Using SIESTA 5.4.2, the mean nearest-neighbour distance and density of states near the Fermi level of 11 crystals that contain nickel were calculated with PBEsol. The results are set out in the table below.

| crystal | structure | mean nearest-neighbour distance (Å) | DOS within 0.2 eV of the Fermi level (states/eV per atom) |
|---|---|---|---|
| NiPtGe2 | P2_1/m | 2.40 | 0.351 |
| In4Ni3 | I4/mmm | 2.68 | 0.512 |
| LaNi2Ge2 | I4/mmm | 2.53 | 0.834 |
| HfTaNi6 | P-6m2 | 2.49 | 0.480 |
| ZrHfNi4Si4 | Cmmm | 2.37 | 0.550 |
| Ni6Si2B | P-62m | 2.22 | 0.452 |
| NiPt3Si2Ge2 | Pm | 2.42 | 0.287 |
| NiBr3 | R-3c | 2.43 | 1.076 |
| LuNi2B2C | I4/mmm | 1.84 | 0.487 |
| NiSb | rock salt | 2.61 | 0.664 |
| In3Ni2 | P-3m1 | 2.62 | 0.337 |

The largest mean nearest-neighbour distance in the table belongs to In4Ni3, at 2.68 Å, and the smallest to LuNi2B2C, at 1.84 Å. Ordering the crystals by mean nearest-neighbour distance does not bring any evident order to their density of states near the Fermi level. Compare NiPt3Si2Ge2 and NiBr3. Their mean nearest-neighbour distance is almost equal, at 2.42 Å and 2.43 Å, whereas the density of states near the Fermi level is 0.287 states/eV per atom for the one and 1.076 states/eV per atom for the other.